For 17 point defects in crystals that contain gallium, the change in volume per atom and distance to the site's neighbours were calculated with PET-OMat-S in UPET and are given in the table.

```json
[
  {"crystal": "GaBi", "crystal structure": "P4/nmm", "defect": "6.25% Cd", "change in volume (%)": -0.2, "mean distance to neighbours (Å)": 3.197},
  {"crystal": "Sc5GaN6", "crystal structure": "P-3m1", "defect": "Ti-doped, cell of 48 atoms", "change in volume (%)": -0.8, "mean distance to neighbours (Å)": 2.173},
  {"crystal": "Al3Ga2InN6", "crystal structure": "P1", "defect": "Mn-doped, cell of 36 atoms", "change in volume (%)": 0.8, "mean distance to neighbours (Å)": 2.005},
  {"crystal": "ScGaO3", "crystal structure": "R3c", "defect": "Sn-doped, cell of 40 atoms", "change in volume (%)": 1.7, "mean distance to neighbours (Å)": 2.103},
  {"crystal": "Ga6AsP5", "crystal structure": "Pm", "defect": "8.33% Ge", "change in volume (%)": 0.3, "mean distance to neighbours (Å)": 2.409},
  {"crystal": "Al3Ga4As7", "crystal structure": "R3m", "defect": "Bi-doped, cell of 42 atoms", "change in volume (%)": 1.7, "mean distance to neighbours (Å)": 2.690},
  {"crystal": "GaB4P5", "crystal structure": "Cm", "defect": "Si-doped, cell of 30 atoms", "change in volume (%)": 3.3, "mean distance to neighbours (Å)": 2.222},
  {"crystal": "AlGaO3", "crystal structure": "R3c", "defect": "Cd-doped, cell of 40 atoms", "change in volume (%)": 2.4, "mean distance to neighbours (Å)": 2.270},
  {"crystal": "GaAlAs2", "crystal structure": "Cm", "defect": "8.33% Si", "change in volume (%)": -0.4, "mean distance to neighbours (Å)": 2.410},
  {"crystal": "Ti2GaC", "crystal structure": "P6_3/mmc", "defect": "12.5% B", "change in volume (%)": 1.0, "mean distance to neighbours (Å)": 2.159},
  {"crystal": "Ga2In3N5", "crystal structure": "R3m", "defect": "S-doped, cell of 30 atoms", "change in volume (%)": 4.0, "mean distance to neighbours (Å)": 2.495},
  {"crystal": "AlGa2SbAs2", "crystal structure": "P3m1", "defect": "Se-doped, cell of 24 atoms", "change in volume (%)": 1.2, "mean distance to neighbours (Å)": 2.631},
  {"crystal": "GaInSe3", "crystal structure": "R3c", "defect": "12.5% Ge", "change in volume (%)": 0.5, "mean distance to neighbours (Å)": 2.736},
  {"crystal": "AlGa5N6", "crystal structure": "R3", "defect": "20% Fe", "change in volume (%)": 0.6, "mean distance to neighbours (Å)": 1.996},
  {"crystal": "GaP", "crystal structure": "I-4m2", "defect": "12.5% Zn, +1.5% biaxial strain in the (001) plane", "change in volume (%)": -0.1, "mean distance to neighbours (Å)": 2.366},
  {"crystal": "GaF3", "crystal structure": "R-3c", "defect": "Si-doped, cell of 32 atoms", "change in volume (%)": -0.8, "mean distance to neighbours (Å)": 1.727},
  {"crystal": "GaCuSe2", "crystal structure": "I-42d", "defect": "10% Si", "change in volume (%)": -0.2, "mean distance to neighbours (Å)": 2.364}
]
```

Sorting by change in volume per atom gives no recognisable order in distance to the site's neighbours. The largest distance to the site's neighbours in the table belongs to GaBi with 6.25% Cd (3.197 Å), the smallest to Si-doped GaF3 (1.727 Å).